Mean nearest-neighbour distance and electron–phonon coupling constant of crystals that contain silver

For 6 crystals that contain silver, the table reports the mean nearest-neighbour distance and electron–phonon coupling constant. These are calculated values: the unnamed code was used with r2SCAN throughout.

| crystal | structure | mean nearest-neighbour distance (Å) | electron–phonon coupling λ |
|---|---|---|---|
| Cu5Ag | P4/mmm | 2.5261 | 0.15 |
| Al3NiAgIr | P4mm | 2.5629 | 0.27 |
| InCuAg | half-Heusler | 2.6488 | 0.39 |
| SrGa2Ag3 | P6/mmm | 2.8299 | 0.72 |
| AlAg5 | P-62m | 2.8404 | 0.23 |
| Ag3Sb | P-3m1 | 2.9090 | 0.82 |

Looking at the electron–phonon coupling constant and the mean nearest-neighbour distance side by side, the two tend to rise together. Compare InCuAg with AlAg5. Although InCuAg has the larger electron–phonon coupling constant (0.39, against 0.23 for AlAg5), its mean nearest-neighbour distance of 2.6488 Å is smaller than the 2.8404 Å of AlAg5.